The table below lists the longitudinal speed of sound and mean nearest-neighbour distance of 14 crystals that contain cadmium, all calculated with PET-MAD-S 1.6 in UPET 0.3.1. It should be said that such calculations cannot tell us whether each of these crystals can actually be made. Some are known only on paper.

| crystal | structure | longitudinal speed of sound (km/s) | mean nearest-neighbour distance (Å) |
|---|---|---|---|
| ZnCdSe2 | P3m1 | 3.849 | 2.51 |
| BaCd2As2 | P-3m1 | 3.716 | 2.86 |
| Sc4ZnCdSe8 | C2 | 3.138 | 2.54 |
| SrCdF4 | R-3m | 5.006 | 2.35 |
| Cd8Te3Se3S2 | Pm | 3.417 | 2.64 |
| Mg3CdTe4 | P-43m | 3.474 | 2.80 |
| CdZnS2 | Pmc2_1 | 4.639 | 2.39 |
| Mg2Cd4Te5S | Cm | 3.461 | 2.69 |
| K4CdSb2 | R-3m | 2.697 | 3.19 |
| Zn3Cd3Se2S4 | P3m1 | 4.316 | 2.43 |
| MgZnCdHgTe4 | Aem2 | 3.266 | 2.72 |
| CdCu2SiSe4 | I-4 | 4.184 | 2.38 |
| Cd4Hg2Te4SeS | C2 | 3.071 | 2.72 |
| Sr3CdF8 | Pm-3m | 5.089 | 2.42 |

The mean nearest-neighbour distance spans from 2.35 Å for SrCdF4 up to 3.19 Å for K4CdSb2. If we compare the mean nearest-neighbour distance with the longitudinal speed of sound, the one generally rises as the other falls, though not in every case. BaCd2As2 does not fit this tendency: its mean nearest-neighbour distance is larger than that of Sc4ZnCdSe8 (2.86 Å against 2.54 Å), yet its longitudinal speed of sound is higher (3.716 km/s against 3.138 km/s).